# Crystals of 5 elements: band gap, mean nearest-neighbour distance and formation energy

For 12 crystals of 5 elements, the band gap, mean nearest-neighbour distance and formation energy were calculated with r2SCAN, using VASP. The results are gathered in the table below. The mean atomic mass in the table is not a result of the calculations. It follows directly from the formula.

```
crystal               mean atomic mass (u)  band gap (eV)  mean nearest-neighbour distance (Å)  formation energy (eV/atom)
Sr2CaMgC4O12 (Pm)                     24.0           5.17                                1.508                      -2.384
ZrHfSiGeO8 (P2)                       41.5           4.74                                1.783                      -3.148
BaSrZrTiO6 (Pm)                       46.0           2.81                                2.123                      -3.537
BaSrTiNbO6 (F-43m)                    46.2           0.00                                2.169                      -3.331
LaYSc3BiO9 (Cm)                       47.7           3.59                                2.153                      -3.311
Al4GaSb2AsP2 (C2)                     55.8           1.12                                2.466                      -0.431
Zr3HfNbC3N2 (Imm2)                    60.9           0.00                                2.265                      -1.398
Cs2K3LiTeO2 (P-4m2)                   61.1           0.89                                2.583                      -1.270
ZnCdSn2As2P2 (P1)                     78.4           0.53                                2.470                      -0.218
ZnCuAgSnSe4 (P1)                      83.9           0.19                                2.471                      -0.452
Al4Tl4Sb3AsP4 (P3m1)                  93.1           0.00                                2.557                      -0.076
Ge3Sb2Te3Se2S (Cm)                    94.0           0.50                                2.632                      -0.082
```

If we compare the mean atomic mass with the mean nearest-neighbour distance, we see a general tendency for a higher mean atomic mass to come with a larger mean nearest-neighbour distance. We should not read too much into this tendency. For ZnCuAgSnSe4 the mean atomic mass is 83.9 u and for Cs2K3LiTeO2 it is 61.1 u, so ZnCuAgSnSe4 has the higher mean atomic mass. Its mean nearest-neighbour distance, however, is smaller, at 2.471 Å against 2.583 Å. The mean nearest-neighbour distance ranges from 1.508 Å for Sr2CaMgC4O12 to 2.632 Å for Ge3Sb2Te3Se2S.